Volume per atom, density and band gap of crystals of space group Cmc2_1

We calculated the volume per atom, density and band gap of 7 crystals of space group Cmc2_1 with r2SCAN+rVV10, using VASP. The results are listed below.

```
crystal  volume per atom (Å³)  density (g/cm³)  band gap (eV)
Cs2S3                  33.478            3.591           1.66
SnTe                   32.297            6.332           0.36
GeSnTe4                31.667            6.133           0.00
ZrGeTe4                30.049            6.210           0.46
HfGeTe4                29.728            7.090           0.48
SnSe                   27.211            6.032           0.72
SnS                    24.676            5.073           1.07
```

In this table the volume per atom and the band gap show no clear relation. Of all entries, Cs2S3 has the largest volume per atom (33.478 Å³) and SnS the smallest volume per atom (24.676 Å³). Down the group, the volume per atom rises without a break: SnS 24.676 Å³, SnSe 27.211 Å³, SnTe 32.297 Å³.